**Table of density and mean nearest-neighbour distance for crystals that contain oxygen**

This table collects calculated density and mean nearest-neighbour distance for 13 crystals that contain oxygen, obtained with optB88-vdW in SIESTA 5.4.2.

\begin{tabular}{lrr}
\hline
crystal & density (g/cm³) & mean nearest-neighbour distance (Å) \\
\hline
BaSrZrHfO6 (Pmmm) & 6.7 & 2.2569 \\
Zn3CdO4 (Pm-3m) & 7.0 & 2.2226 \\
SrNb2PbO6 (P4/mmm) & 7.1 & 2.1992 \\
Sr2NbInO6 (Fm-3m) & 5.7 & 2.1867 \\
TiSnPb2O6 (P4/mmm) & 8.4 & 2.1673 \\
Ba2MgWO6 (Fm-3m) & 7.1 & 2.1561 \\
SnO2 (CdI2 type) & 6.1 & 2.1444 \\
Sc2GaInO6 (R3) & 5.2 & 2.0376 \\
TiRu3O8 (C2/m) & 6.2 & 1.9560 \\
LiTaO3 (Cmcm) & 5.5 & 1.9112 \\
Zn2SiSnO6 (R3) & 6.0 & 1.8904 \\
AgPO3 (R3m) & 4.7 & 1.7232 \\
InPO3 (R3m) & 5.3 & 1.7086 \\
\hline
\end{tabular}

In this table, density and mean nearest-neighbour distance tend to rise together. The tendency does not hold for TiSnPb2O6 and BaSrZrHfO6. With 8.4 g/cm³ against 6.7 g/cm³, TiSnPb2O6 leads in density, while its mean nearest-neighbour distance of 2.1673 Å is smaller than the 2.2569 Å of BaSrZrHfO6. A mean density of 5.4 g/cm³ holds for the 3 crystals that contain indium, and a mean of 6.5 g/cm³ for all others. Of all entries, TiSnPb2O6 has the highest density, 8.4 g/cm³, and AgPO3 the lowest, 4.7 g/cm³.